### Computed isotopically pure lattice thermal conductivity at 300 K and density of crystals of two elements

The table holds calculated isotopically pure lattice thermal conductivity at 300 K and density. It covers 9 crystals of two elements. The method is r2SCAN, and the program is the unnamed code.

```
crystal             lattice thermal conductivity at 300 K, single isotopes (W/(m K))  density (g/cm³)
Ta2O5 (Pbam)                                                                    3.31             6.08
CdTe (zinc blende)                                                              6.64             5.65
AuP2 (P2_1/c)                                                                   2.96             7.48
CdS (R3m)                                                                      12.42             4.72
InP (P4_2/mnm)                                                                 26.88             4.46
CaF2 (Pnnm)                                                                     7.81             2.73
HgS (R3m)                                                                       0.88             7.41
GaSb (zinc blende)                                                             38.36             5.52
InAs (wurtzite)                                                                26.84             5.53
```

The density ranges from 2.73 g/cm³ for CaF2 to 7.48 g/cm³ for AuP2. Where the density is higher, the isotopically pure lattice thermal conductivity at 300 K is usually lower. Compare GaSb with CaF2. The density of GaSb, 5.52 g/cm³, is higher than the 2.73 g/cm³ of CaF2. The isotopically pure lattice thermal conductivity at 300 K of GaSb, 38.36 W/(m K), is higher than the 7.81 W/(m K) of CaF2. This goes against the tendency.